### Ionisation energy and mean nearest-neighbour distance calculated for films that contain strontium

Calculated values of ionisation energy and mean nearest-neighbour distance are given below for 13 films that contain strontium. All were obtained with r2SCAN using the unnamed code.

| crystal | crystal structure | film | ionisation energy (eV) | mean nearest-neighbour distance (Å) |
|---|---|---|---|---|
| SrCuAs(11-20) | P6_3/mmc | 4.2 Å | 3.54 | 2.53 |
| BaSr2CaO4(11-20) | – | 8 Å, Ca at the surface | 3.51 | 2.35 |
| Sr2TiO4(100) | I4/mmm | 3.9 Å | 4.33 | 2.05 |
| Sr2MgSb2(100) | Cmc2_1 | 7.1 Å | 3.81 | 2.99 |
| SrCaZn4P4(010) | C2/m | 8.0 Å | 4.18 | 2.49 |
| Sr2Ca2Bi2O(100) | Imm2 | 9.6 Å | 2.98 | 2.72 |
| SrCaTi2O6(100) | I-42m | 8.2 Å | 6.39 | 1.98 |
| Sr2GaSbO6(100) | I4/m | 5.5 Å | 5.44 | 1.99 |
| Sr2MgB2O6(100) | C2/m | 11.8 Å | 4.59 | 1.66 |
| BaSrSi4(110) | C222_1 | 20.0 Å | 3.33 | 2.67 |
| KSrCO3F(11-20) | P-6m2 | 13.1 Å | 5.74 | 1.82 |
| BaSrZn2S2O2(010) | Amm2 | 5.8 Å | 4.94 | 2.19 |
| SrZnO2(100) | Pnma | 8.7 Å | 5.15 | 2.03 |

The ionisation energy is mostly lower where the mean nearest-neighbour distance is larger. Against this trend, the ionisation energy of Sr2GaSbO6(100) (5.44 eV) is higher than that of Sr2MgB2O6(100) (4.59 eV), even though the mean nearest-neighbour distance of Sr2GaSbO6(100) (1.99 Å) is larger than that of Sr2MgB2O6(100) (1.66 Å). The mean ionisation energy amounts to 4.79 eV among the 9 crystals that contain oxygen and to 3.71 eV among the rest. The ionisation energy ranges from 2.98 eV for Sr2Ca2Bi2O(100) to 6.39 eV for SrCaTi2O6(100).